Calculated formation energy, effective electron mass and minimum direct gap for crystals that contain tantalum

Below, the table shows the formation energy, effective electron mass and minimum direct gap of 20 crystals that contain tantalum, as we calculate them with PBEsol in CP2K. The formula of each crystal fixes its mean atomic mass, so this column is not a result of the calculations.

| crystal | structure | mean atomic mass (u) | formation energy (eV/atom) | electron mass (mₑ) | minimum direct gap (eV) |
|---|---|---|---|---|---|
| Ba2TaBiO6 | Amm2 | 76.06 | -2.5264 | 1.6 | 0.829 |
| TaSN | C2/m | 75.67 | -0.9610 | 0.9 | 1.150 |
| Ta3BiN4O4 | Cm | 72.65 | -1.4315 | 1.0 | 1.163 |
| YTaS4 | P2/c | 66.35 | -1.4667 | 1.3 | 1.209 |
| TaNbAg2O6 | R-3 | 58.56 | -1.9921 | 0.4 | 1.354 |
| TaCoSn | half-Heusler | 119.53 | -0.1760 | 1.3 | 1.486 |
| TaCoSi | half-Heusler | 89.32 | -0.6717 | 1.5 | 1.664 |
| TaPb2BiO6 | C2/m | 90.03 | -1.8396 | 0.4 | 2.175 |
| K3TaNb2O9 | Cm | 41.87 | -2.6655 | 0.5 | 2.337 |
| Ca2Ta2O7 | Fd-3m | 50.37 | -3.2050 | 0.7 | 2.342 |
| LaTaPb2O6 | R3 | 83.03 | -2.3353 | 1.5 | 2.354 |
| Na3TaNb2O9 | Amm2 | 38.65 | -2.6264 | 0.4 | 2.456 |
| MgTaNbO6 | P4_2nm | 43.79 | -2.8557 | 1.7 | 2.505 |
| KLiTa2O6 | R32 | 50.39 | -2.7858 | 0.5 | 2.551 |
| Lu2TaNbO8 | P2 | 62.65 | -3.2908 | 3.8 | 3.589 |
| Sc2TaNbO8 | P2 | 40.98 | -3.2532 | 2.1 | 3.662 |
| LiTa2HO6 | R3 | 46.58 | -2.3707 | 1.4 | 3.735 |
| Li2TaNbO6 | C2 | 38.37 | -2.6795 | 1.7 | 3.804 |
| Ca2TaAlO6 | I4/m | 38.41 | -3.1736 | 1.1 | 4.133 |
| LaYTa2O8 | P2 | 59.81 | -3.3534 | 1.6 | 4.199 |

The minimum direct gap and the formation energy mostly move in opposite directions: a larger minimum direct gap usually comes with a lower formation energy. LiTa2HO6 does not follow this trend. Its minimum direct gap is larger than that of Ca2Ta2O7 (3.735 eV against 2.342 eV), but its formation energy is higher (-2.3707 eV/atom against -3.2050 eV/atom). Likewise, TaCoSi does not follow the tendency when we compare it with Ba2TaBiO6. Its minimum direct gap is larger, 1.664 eV against 0.829 eV, but its formation energy is higher, -0.6717 eV/atom against -2.5264 eV/atom. For the minimum direct gap, we find a mean of 2.699 eV among the 16 crystals that contain oxygen and a mean of 1.377 eV among the others.